Calculated quantities: electron affinity and band gap. Set: 10 films that contain oxygen. Method: HSE06. Program: the unnamed code. Prior to these calculations, all structures were relaxed with r2SCAN.

```
crystal         crystal structure    film  electron affinity (eV)  band gap (eV)
CuPbAsO4(001)                 P-1  15.0 Å                    4.36          2.855
WO3(11-20)                 P6/mmm  12.4 Å                    6.19          1.860
KLaTiO4(100)               P4/nmm   9.5 Å                    1.12          4.185
Ba2FeBiO6(110)              Fm-3m   8.7 Å                    3.96          1.805
LaYO3(11-20)                P-3m1   3.8 Å                    1.24          3.850
ThHfSi2O8(100)              I-4m2  10.3 Å                    2.27          5.789
AuO(001)                     C2/c   5.1 Å                    5.74          0.767
Li2MgZrO4(100)              I-4m2   6.3 Å                    1.52          4.515
CaRu2O6(11-20)              P-31m  10.4 Å                    4.97          0.523
Ba3IrO6(010)                 C2/m  12.0 Å                    3.14          1.671
```

In general, where the band gap is larger, the electron affinity is smaller. CuPbAsO4(001) and Ba3IrO6(010) deviate from this tendency. CuPbAsO4(001) has the larger band gap of the two (2.855 eV against 1.671 eV), yet its electron affinity is larger than that of Ba3IrO6(010) (4.36 eV against 3.14 eV). Another exception occurs for WO3(11-20) relative to CaRu2O6(11-20). Band gap: 1.860 eV for WO3(11-20), 0.523 eV for CaRu2O6(11-20), so the band gap of WO3(11-20) is larger. Electron affinity: 6.19 eV for WO3(11-20), 4.97 eV for CaRu2O6(11-20), so the electron affinity of WO3(11-20) is larger.